Here we present net spin moment per atom and formation energy for 14 crystals that contain magnesium, all calculated with PBEsol in Quantum ESPRESSO 7.5.

| crystal | net moment per atom (μB) | formation energy (eV/atom) |
|---|---|---|
| MgMnO3 (I4/mcm) | 0.00 | -2.021 |
| MgMnTe2 (Cm) | 0.00 | -0.376 |
| MgCr4S6 (R-3) | 0.01 | -0.769 |
| Sr4MgTi3O10 (I4/mmm) | 0.04 | -2.858 |
| Mg2ZnCd2CuO6 (Cm) | 0.08 | -1.491 |
| MgTi4MnO8 (F-43m) | 0.24 | -2.747 |
| Mg3CoF8 (C2/m) | 0.25 | -3.058 |
| MgZn2CoF8 (P-1) | 0.25 | -2.435 |
| MgSc4MnSe8 (F-43m) | 0.36 | -1.441 |
| CaMgCr4O8 (F-43m) | 0.86 | -2.258 |
| MgCr4CdSe8 (F-43m) | 0.86 | -0.593 |
| MgCr2O4 (spinel) | 0.86 | -2.243 |
| MgCo3O4 (Pm) | 1.12 | -1.122 |
| MgMnS2 (R3m) | 1.25 | -0.923 |

No clear trend links the net spin moment per atom to the formation energy within this table.